# Lattice parameter a, density and minimum optical phonon frequency of crystals of space group Fmmm that contain tungsten

For 10 crystals of space group Fmmm that contain tungsten, the table gives the lattice parameter a, density and minimum optical phonon frequency, as calculated with SevenNet-0 in SevenNet.

| crystal | a (Å) | density (g/cm³) | min. optical phonon at Γ (cm⁻¹) |
|---|---|---|---|
| TaW6 | 3.21 | 18.47 | 25 |
| TaW2 | 3.22 | 18.06 | 62 |
| Ta2W | 3.26 | 17.21 | 59 |
| W5Mo2 | 3.17 | 16.29 | 28 |
| WMo2 | 3.16 | 12.95 | 77 |
| Nb2W | 3.25 | 11.55 | 76 |
| TaW2Si6 | 4.62 | 9.39 | 78 |
| W2MoSi6 | 4.57 | 8.53 | 79 |
| NbW2Si6 | 4.62 | 8.19 | 75 |
| VW2Si6 | 4.54 | 8.07 | 81 |

- Of all entries, VW2Si6 has the highest minimum optical phonon frequency and TaW6 the lowest: 81 cm⁻¹ and 25 cm⁻¹.
- The density tends to be lower where the minimum optical phonon frequency is higher.
- An exception: the minimum optical phonon frequency of TaW2 is higher than that of W5Mo2 (62 cm⁻¹ against 28 cm⁻¹), but its density is higher (18.06 g/cm³ against 16.29 g/cm³).
- Another exception follows from the values. Minimum optical phonon frequency: WMo2 77 cm⁻¹, NbW2Si6 75 cm⁻¹. Density: WMo2 12.95 g/cm³, NbW2Si6 8.19 g/cm³. Thus WMo2 has the higher minimum optical phonon frequency of the two, while its density is higher.
- In the series VW2Si6 81 cm⁻¹, NbW2Si6 75 cm⁻¹, TaW2Si6 78 cm⁻¹, one element moves down its group, but the minimum optical phonon frequency neither rises nor falls throughout.